# Calculated band gap and effective hole mass for crystals of space group P-3m1

Here we have 11 crystals of space group P-3m1, and the table gives their band gap and effective hole mass as we calculate them with LDA in GPAW 26.7.0. We work out the mean atomic mass from the formula, so it isn't a result of the calculations.

| crystal | band gap (eV) | mean atomic mass (u) | hole mass (mₑ) |
|---|---|---|---|
| Sc2Se3 | 0.8 | 65 | 0.575 |
| Cs2TiF6 | 5.1 | 48 | 3.442 |
| Sr3HfTi2O9 | 2.3 | 45 | 1.154 |
| Mg2SnS3 | 0.8 | 44 | 0.430 |
| Sc2InN3 | 0.9 | 41 | 0.392 |
| Cs2LiGaH6 | 1.5 | 35 | 0.730 |
| SrAl2C2 | 0.4 | 33 | 0.473 |
| CaAl2C2 | 0.8 | 24 | 0.486 |
| MgAl2C2 | 1.7 | 20 | 0.617 |
| BeAl2C2 | 1.0 | 17 | 0.528 |
| MgH2O2 | 4.7 | 12 | 1.206 |

The table shows a clear tendency. Crystals whose band gap is larger mostly have an effective hole mass that is larger too. Not every pair follows it. Sc2InN3 has a band gap of 0.9 eV and Sc2Se3 one of 0.8 eV, but the effective hole mass of Sc2InN3 is 0.392 mₑ, which is smaller than the 0.575 mₑ of Sc2Se3. If we scan the effective hole mass column, Cs2TiF6 comes out on top and Sc2InN3 ends up at the bottom.